The following table gathers calculated phonon-limited resistivity at 300 K and formation energy for 8 crystals of space group Fm-3m. The calculations were performed in the unnamed code at the r2SCAN level.

```
crystal,resistivity from phonons at 300 K (μΩ cm),formation energy (eV/atom)
Y6Al2C,79.64,-0.4193
Sc6Ga2O,79.43,-1.0578
Mg2Sc6O,69.79,-0.7172
Y6Al2O,63.49,-0.8893
InPd7,15.80,-0.2545
Al7Ag,7.14,0.0217
Cu7Ge,6.32,0.0083
NiCu7,2.60,0.0060
```

Taken as a whole, the table shows the phonon-limited resistivity at 300 K decreasing as the formation energy increases, albeit not in every case. Compare Y6Al2C with Y6Al2O. With −0.4193 eV/atom against −0.8893 eV/atom, Y6Al2C has a higher formation energy, yet its phonon-limited resistivity at 300 K of 79.64 μΩ cm is higher than the 63.49 μΩ cm of Y6Al2O. The formation energy is highest for Al7Ag, with 0.0217 eV/atom, and lowest for Sc6Ga2O, with −1.0578 eV/atom.